**Band gap and mean nearest-neighbour distance across crystals of four elements**

What follows is a table of 12 crystals of four elements. The band gap and mean nearest-neighbour distance in it were calculated at the PBEsol+U level with SIESTA 5.4.2.

```
crystal     structure  band gap (eV)  mean nearest-neighbour distance (Å)
GaInCu2O4       P-3m1            0.5                                1.916
ScIn2Cu3O6      P-3m1            0.6                                1.921
Zr2HfTiS8       P-4m2            0.6                                2.516
Zr2HfTiS8       I-42m            0.7                                2.448
AlInCu2O4       P-3m1            0.8                                1.909
BaTiSO2        P4/mmm            0.9                                2.291
KNaMnF4          I4mm            2.2                                2.164
SrCaTi2O6       Fm-3m            2.3                                2.112
KLaTi2O6        I-42m            2.3                                2.089
HfTi2Pb3O9       Cmmm            2.4                                2.118
Ba2ZrTiO6       Fm-3m            2.5                                2.183
Ba2TiSnO6       Fm-3m            2.6                                2.175
```

If you compare the mean nearest-neighbour distance column with the band gap column, there is no clear pattern between them in this set. The 3 crystals that contain indium have a mean band gap of 0.6 eV, and the rest have a mean of 1.8 eV.